Calculated ionisation energy, band gap and electron affinity of films with (001) faces

For this screening we calculated the ionisation energy, band gap and electron affinity of 13 films with (001) faces using r2SCAN as implemented in GPAW 26.7.0, and the results are collected in the table. We took structures that had already been relaxed with PBE.

```
crystal       crystal structure                     film  ionisation energy (eV)  band gap (eV)  electron affinity (eV)
ScN(001)              rock salt                    6.8 Å                     3.7           0.57                     3.1
Rb5H4Cl(001)             I4/mmm                   12.4 Å                     3.8           3.22                     0.5
SnSe(001)             rock salt                   12.0 Å                     4.3           0.71                     3.6
Ge(001)                 diamond         13.0 Å, H-capped                     4.8           0.98                     3.8
GeSn(001)                  Pmma          6.3 Å, H-capped                     5.1           0.83                     4.3
BiS2(001)                  C2/m                   22.0 Å                     5.3           1.43                     3.8
Hg(001)                       –   8 Å, Hg at the surface                     5.4           1.49                     3.9
AgBr(001)             rock salt                   14.6 Å                     5.7           1.35                     4.3
MgZnS2(001)                   –  10 Å, Zn at the surface                     5.9           0.75                     5.1
KF(001)               rock salt                   16.3 Å                     6.4           5.98                     0.4
HfCdO3(001)                C2/m                   14.1 Å                     6.4           3.08                     3.3
NaBr(001)             rock salt                    6.0 Å                     6.9           5.11                     1.7
SiO2(001)                rutile                    8.1 Å                     7.2           3.30                     3.9
```

Crystals with a larger band gap mostly have a higher ionisation energy as well, though the trend is not strict. Compare Rb5H4Cl(001) with MgZnS2(001): the band gap is larger for Rb5H4Cl(001) (3.22 eV against 0.75 eV), while the ionisation energy is lower (3.8 eV against 5.9 eV). The ionisation energy spans from 3.7 eV for ScN(001) up to 7.2 eV for SiO2(001).